Data on point defects in crystals that contain tantalum: maximum atomic spin moment and gap between filled and empty levels

The table below lists the maximum atomic spin moment and gap between filled and empty levels of 7 point defects in crystals that contain tantalum, calculated with LAK in VASP 6.6.1. The crystal structures were relaxed with PBEsol before these calculations.

| crystal | crystal structure | defect | max. spin moment of an atom (μB) | gap between filled and empty levels (eV) |
|---|---|---|---|---|
| LiTaGeO5 | C2/c | Ta vacancy, cell of 31 atoms | 0.808 | 0.19 |
| Li2TaNbO6 | R3 | Pd-doped, cell of 40 atoms | 0.789 | 0.00 |
| LuTaO4 | C2/c | W-doped, cell of 24 atoms | 0.773 | 0.85 |
| Ta2NbVO10 | Pm | 5% N | 0.610 | 1.69 |
| Ba2TaAlO6 | Fm-3m | Ta vacancy, cell of 39 atoms | 0.475 | 0.00 |
| LaLuTa2O8 | C2 | Ta interstitial, cell of 25 atoms | 0.295 | 0.56 |
| TaAlPb2O6 | Pmm2 | O vacancy (site 2 of 5), cell of 39 atoms | 0.000 | 0.06 |

No clear connection between maximum atomic spin moment and gap between filled and empty levels appears in these data.